We calculate the substitution energy and density of states near the Fermi level of 6 rubidium-doped crystals with PBE, using VASP, and collect the results in the table below.

```
crystal     crystal structure                      defect  substitution energy (eV)  DOS within 0.4 eV of the Fermi level (states/eV per atom)
KAu5                   P6/mmm  Rb-doped, cell of 36 atoms                      0.21                                                        0.2
BaCaAl8                  Cmmm  Rb-doped, cell of 40 atoms                      1.61                                                        0.3
BaPtP                   P2_13  Rb-doped, cell of 24 atoms                      1.57                                                        0.4
K                         bcc  Rb-doped, cell of 32 atoms                      0.01                                                        0.8
Ca2ZnGe3H2                 Pm  Rb-doped, cell of 32 atoms                      1.87                                                        0.1
CsOs2O6                 Fd-3m  Rb-doped, cell of 36 atoms                      0.09                                                        0.6
```

The substitution energy is highest for Rb-doped Ca2ZnGe3H2, at 1.87 eV, and lowest for Rb-doped K, at 0.01 eV. Crystals with a higher density of states near the Fermi level mostly have a lower substitution energy. A case that does not fit is the comparison of Rb-doped BaCaAl8 (density of states near the Fermi level 0.3 states/eV per atom, substitution energy 1.61 eV) with Rb-doped KAu5 (density of states near the Fermi level 0.2 states/eV per atom, substitution energy 0.21 eV), where the higher density of states near the Fermi level is accompanied by a higher substitution energy.

All defects carry no charge. Their energies assume that atoms are exchanged with the pure elements.